The following table contains calculated density and Young's modulus for 11 crystals that contain tin. The calculations used r2SCAN as implemented in the unnamed plane-wave code. The mean atomic mass is not a result of the calculations. It follows from the chemical formula.

```
crystal,density (g/cm³),mean atomic mass (u),Young's modulus (GPa)
TiMnCo4Sn2 (P4/nmm),8.8,72.0,234.1
CdSnO3 (R32),7.2,55.8,145.1
Hf3Sn3N8 (P-6),7.1,71.7,68.7
SnPb3S4 (Pm-3m),6.9,108.6,80.3
GeSn3O8 (C2/m),6.8,46.4,275.5
ZnSnO3 (R32),6.8,46.4,164.5
ZnCdSnO4 (Pmma),6.7,51.5,144.3
SnSe2 (Fd-3m),5.6,92.2,58.6
Ge7Sn (Pmn2_1),5.4,78.4,110.1
Sr3SnO (Pm-3m),4.8,79.5,93.7
KSnSb (P6_3mc),4.2,93.2,37.1
```

Of the crystals listed, GeSn3O8 has the highest Young's modulus (275.5 GPa) and KSnSb the lowest (37.1 GPa). Where the Young's modulus is higher, the mean atomic mass is mostly lower. TiMnCo4Sn2 departs from this tendency: its Young's modulus is higher than that of ZnCdSnO4 (234.1 GPa against 144.3 GPa), yet its mean atomic mass is higher (72.0 u against 51.5 u). Another exception concerns SnPb3S4 and SnSe2. The Young's modulus of SnPb3S4, 80.3 GPa, is higher than that of SnSe2, 58.6 GPa, yet the mean atomic mass of SnPb3S4, 108.6 u, is higher than that of SnSe2, 92.2 u. Averaged over the 5 crystals that contain oxygen, the Young's modulus is 164.6 GPa. Over the other crystals it is 98.2 GPa.